# Calculated density and volume per atom of crystals of space group P3m1 that contain antimony

Calculations with SevenNet-l3i5 in SevenNet 0.13.0 gave the density and volume per atom of 14 crystals of space group P3m1 that contain antimony. These values are collected in the table. The mean atomic mass is not a calculated result. It follows from the formula.

```
crystal	mean atomic mass (u)	density (g/cm³)	volume per atom (Å³)
In4Sb3As	112	5.37	34.7
GaIn2Sb3	111	5.34	34.5
In3SbAs2	103	5.33	32.0
GaAlSb2	85	4.70	30.0
Ga2InSb2As	95	5.31	29.9
Al2Sb4As3P3	72	3.98	29.9
GaInSbP	84	4.94	28.4
Al2SbAs	63	3.86	26.9
Ga5InSbAs5	80	5.16	25.8
AlInSbN	69	5.13	22.5
ZnInNiSb	90	7.51	19.9
AlB2Sb2As	61	5.14	19.7
AlB2SbP2	39	3.94	16.3
Al3SbN2	38	4.07	15.7
```

The density tends to follow the mean atomic mass. It is mostly higher where the mean atomic mass is higher. Check GaAlSb2 and AlB2Sb2As for yourself. GaAlSb2 has the higher mean atomic mass (85 u, against 61 u for AlB2Sb2As), yet its density (4.70 g/cm³) is lower than that of AlB2Sb2As (5.14 g/cm³). GaAlSb2 is less dense than AlB2Sb2As despite its heavier atoms. The explanation lies in the room they take. Each atom of GaAlSb2 occupies 30.0 Å³. Each atom of AlB2Sb2As occupies 19.7 Å³. Since density is mass per atom over volume per atom, this settles it. The crystals that contain indium number 8. They have a mean density of 5.51 g/cm³. For the rest it is 4.28 g/cm³. ZnInNiSb has the highest density in the table, at 7.51 g/cm³. Al2SbAs has the lowest, at 3.86 g/cm³.